Results for films that contain gallium: electron affinity and minimum direct gap

This table covers 7 films that contain gallium. For each it gives electron affinity and minimum direct gap, as calculated with PBE+D4 using VASP 6.6.1. Before these calculations, all crystal structures had been relaxed with PBE.

| crystal | crystal structure | film | electron affinity (eV) | minimum direct gap (eV) |
|---|---|---|---|---|
| Ga2O3(100) | C2/m | 6.1 Å | 5.02 | 2.05 |
| GaN(10-10) | wurtzite | 5.6 Å | 3.91 | 1.90 |
| Al2Ga2InSb5(11-20) | R3m | 8.9 Å | 3.94 | 0.98 |
| Ga3As2P(010) | Imm2 | 18.0 Å | 4.01 | 0.96 |
| GaInSbAs(11-20) | P3m1 | 8.7 Å | 3.93 | 0.96 |
| AlGaIn2N4(010) | Cm | 8.4 Å | 4.55 | 0.79 |
| GaAs(110) | zinc blende | 16.3 Å | 4.21 | 0.67 |

The minimum direct gap is largest for Ga2O3(100) (2.05 eV) and smallest for GaAs(110) (0.67 eV). No clear link between electron affinity and minimum direct gap appears in these data. GaN(10-10) and GaInSbAs(11-20) nearly match in electron affinity, at 3.91 eV and 3.93 eV. They differ clearly in minimum direct gap, at 1.90 eV and 0.96 eV.